The table below lists the density of states near the Fermi level, density and mean nearest-neighbour distance of 9 crystals that contain antimony, calculated with PBE in CP2K 2026.2.

<table>
<tr><th>crystal</th><th>DOS within 0.2 eV of the Fermi level (states/eV per atom)</th><th>density (g/cm³)</th><th>mean nearest-neighbour distance (Å)</th></tr>
<tr><td>ZrSb2 (Fddd)</td><td>0.67</td><td>7.731</td><td>3.1188</td></tr>
<tr><td>In3Ag3BiSb (Pm)</td><td>0.45</td><td>8.053</td><td>2.8882</td></tr>
<tr><td>Sr2Zr2Sb3Cl3 (Amm2)</td><td>0.22</td><td>4.335</td><td>2.8581</td></tr>
<tr><td>MnPdSb (half-Heusler)</td><td>0.33</td><td>7.634</td><td>2.7144</td></tr>
<tr><td>ZnSiSb2 (R3m)</td><td>0.23</td><td>4.810</td><td>2.6241</td></tr>
<tr><td>Al2In3Sb4N (R3m)</td><td>0.17</td><td>4.953</td><td>2.6061</td></tr>
<tr><td>Al2SbP3 (P3m1)</td><td>0.28</td><td>3.087</td><td>2.4229</td></tr>
<tr><td>CdRuSbP (R3m)</td><td>0.54</td><td>6.377</td><td>2.4111</td></tr>
<tr><td>BSbP2 (P-4m2)</td><td>0.31</td><td>4.373</td><td>2.2161</td></tr>
</table>

The density of states near the Fermi level ranges from 0.17 states/eV per atom for Al2In3Sb4N up to 0.67 states/eV per atom for ZrSb2. The table suggests that the density of states near the Fermi level generally follows the density: crystals whose density is higher mostly have a density of states near the Fermi level that is higher too. Al2In3Sb4N is one case that doesn't fit. Its density of 4.953 g/cm³ is higher than the 3.087 g/cm³ of Al2SbP3. Its density of states near the Fermi level of 0.17 states/eV per atom is lower than the 0.28 states/eV per atom of Al2SbP3.

With PBE, calculated volumes are usually a little larger than measured ones, and the densities are correspondingly a little too low. Calculations of this type leave open whether all the crystals listed can be made, and some of them have so far existed only on paper.